# Computed density of states near the Fermi level and change in volume per atom for point defects in crystals that contain lanthanum

The table below lists the density of states near the Fermi level and change in volume per atom of 18 point defects in crystals that contain lanthanum, all calculated with PBEsol in Quantum ESPRESSO.

| crystal | crystal structure | defect | DOS within 0.4 eV of the Fermi level (states/eV per atom) | change in volume (%) |
|---|---|---|---|---|
| BaLaCuBO5 | P4bm | Ag-doped, cell of 36 atoms | 0.09 | 2.3 |
| LaB6 | Pm-3m | Ba-doped, cell of 56 atoms | 0.13 | 0.9 |
| La2H5 | I4_1/amd | 10% F | 0.17 | 0.4 |
| LiLaCdP2 | Pmmm | 25% Ga | 0.28 | -1.0 |
| LaIrGe3 | I4mm | 6.67% Si | 0.31 | -0.6 |
| LaO | rock salt | N-doped, cell of 32 atoms | 0.44 | 0.6 |
| SrLaCuO4 | I4mm | 25% N | 0.44 | 0.3 |
| LaRu2Si2 | I4/mmm | Sb-doped, cell of 25 atoms | 0.48 | 2.3 |
| LaRhAs | I4_1md | 25% Si | 0.58 | -0.3 |
| LaCu5 | P6/mmm | 10% Au | 0.59 | 3.4 |
| LaMg2Ni | Cmcm | 25% Pd | 0.61 | 1.6 |
| LaInPt | P-62m | 16.7% Pb | 0.62 | 0.7 |
| LaPt5 | P6/mmm | Ba-doped, cell of 36 atoms | 0.64 | 0.6 |
| LaIr2 | cubic Laves | Hf-doped, cell of 24 atoms | 0.72 | -1.3 |
| LaRu3Si2 | P6/mmm | 16.7% Sb | 0.74 | 3.2 |
| LaCo2P2 | I4/mmm | 10% Cl | 0.79 | 0.2 |
| LaMgNi4 | F-43m | Cd-doped, cell of 24 atoms | 0.87 | 0.5 |
| LaHg | P4/mmm | 25% Cd, +3% biaxial strain in the (001) plane | 1.11 | 0.4 |

- LaCu5 with 10% Au has the largest change in volume per atom in the table, 3.4 %, and Hf-doped LaIr2 the smallest change in volume per atom, -1.3 %.
- As far as this table goes, the change in volume per atom and the density of states near the Fermi level seem to be unrelated.
- The 3 crystals that contain copper have a mean change in volume per atom of 2.0 %, against 0.5 % for the rest.